The table lists the work function and density of states near the Fermi level of 10 films that contain vanadium, all calculated with LDA in SIESTA 5.4.2. All crystals entered the calculations in structures previously relaxed with PBEsol.

```
crystal,crystal structure,film,work function (eV),DOS within 0.2 eV of the Fermi level (states/eV per atom)
TaNbVC3(010),Imm2,8.7 Å,3.994,0.45
V2Ga4In(100),–,"9 Å, In at the surface",4.071,0.67
TiVC2(110),P4/mmm,6.3 Å,4.113,0.27
Li4VNiO4F2(100),–,"9 Å, Ni at the surface",4.139,0.37
Li4VFeO4F2(100),–,"9 Å, Fe at the surface",4.499,0.35
VPtSi(110),half-Heusler,6.1 Å,4.633,0.90
V2CoRuGe2(100),Pmn2_1,7.6 Å,4.680,0.91
VO2(001),rutile,5.6 Å,4.913,0.54
VNi2(110),Immm,6.1 Å,4.929,0.96
HfVO4(100),Cmmm,9.8 Å,6.417,0.33
```

HfVO4(100) reaches the largest work function in the table (6.417 eV), while TaNbVC3(010) has the smallest (3.994 eV). The work function and the density of states near the Fermi level show no clear relation in this table.